Calculations with r2SCAN+rVV10 in the unnamed code supplied the maximum atomic spin moment and gap between filled and empty levels shown below for 9 point defects in crystals that contain zinc.

| crystal | crystal structure | defect | max. spin moment of an atom (μB) | gap between filled and empty levels (eV) |
|---|---|---|---|---|
| ZnAg2I4 | Pmn2_1 | Fe-doped, cell of 28 atoms | 3.5 | 0.9 |
| Zn2AlCuTe4 | I-42m | Sn-doped, cell of 40 atoms | 0.1 | 0.2 |
| Zn2SiO4 | I-42d | Zn vacancy, cell of 27 atoms | 0.2 | 0.0 |
| ZnS | zinc blende | 12.5% Co | 2.4 | 1.5 |
| ZnSe | wurtzite | Sn-doped, cell of 36 atoms | 0.4 | 0.2 |
| Zn2GaNO2 | Cmc2_1 | Pb-doped, cell of 36 atoms | 0.2 | 0.0 |
| InGaZnO4 | R3m | Fe-doped, cell of 49 atoms | 3.9 | 1.3 |
| ZnO | zinc blende | Ag-doped, cell of 32 atoms | 0.2 | 0.0 |
| Zn2AlCuS4 | I-42m | Ti-doped, cell of 40 atoms | 0.8 | 0.8 |

In this table the largest maximum atomic spin moment belongs to Fe-doped InGaZnO4 (3.9 μB) and the smallest to Sn-doped Zn2AlCuTe4 (0.1 μB). There is a general tendency for the maximum atomic spin moment to be larger in crystals with a larger gap between filled and empty levels. One exception is Sn-doped Zn2AlCuTe4: its gap between filled and empty levels of 0.2 eV is larger than the 0.0 eV of the Zn vacancy in Zn2SiO4, but its maximum atomic spin moment, 0.1 μB, is smaller than that of the Zn vacancy in Zn2SiO4, 0.2 μB.